A comparison of minimum direct gaps in crystals that contain magnesium

Calculations with PBE+D4 in CP2K provided the minimum direct gaps of 15 crystals that contain magnesium, which are presented in the following table. Prior to these calculations, all structures were relaxed with PBE. The mean atomic mass is determined by the formula of each crystal and is therefore independent of the calculations.

| crystal | mean atomic mass (u) | minimum direct gap (eV) |
|---|---|---|
| MgZn5O6 (P31m) | 37.27 | 1.07 |
| MgZnSi2N4 (Pc) | 25.24 | 3.86 |
| Mg2Zn2Si4P3N5 (P1) | 28.42 | 1.95 |
| Ba4MgZnAs4 (I222) | 93.87 | 0.72 |
| MgZn4S5 (R3m) | 44.61 | 2.08 |
| MgZn3O4 (P-43m) | 35.56 | 1.24 |
| SrMgCl4 (P4/mmm) | 42.29 | 3.21 |
| MgZn2CdO4 (Amm2) | 41.43 | 0.75 |
| MgZn2CdO4 (Cm) | 41.43 | 0.75 |
| MgO (rock salt) | 20.15 | 4.45 |
| SrMgF4 (P4/mmm) | 31.32 | 5.80 |
| MgZnCd6Hg2Te10 (Pm) | 122.07 | 0.24 |
| BaMg2P2 (P-3m1) | 49.58 | 1.75 |
| Li2MgSb2O7 (I4/mmm) | 32.81 | 1.46 |
| MgCd5Se3S3 (P3m1) | 76.62 | 0.81 |

On the whole, a higher mean atomic mass is accompanied by a smaller minimum direct gap. MgZn4S5 and MgZn5O6 go against this tendency. MgZn4S5 has the higher mean atomic mass of the two (44.61 u against 37.27 u). Yet its minimum direct gap is larger: 2.08 eV against 1.07 eV.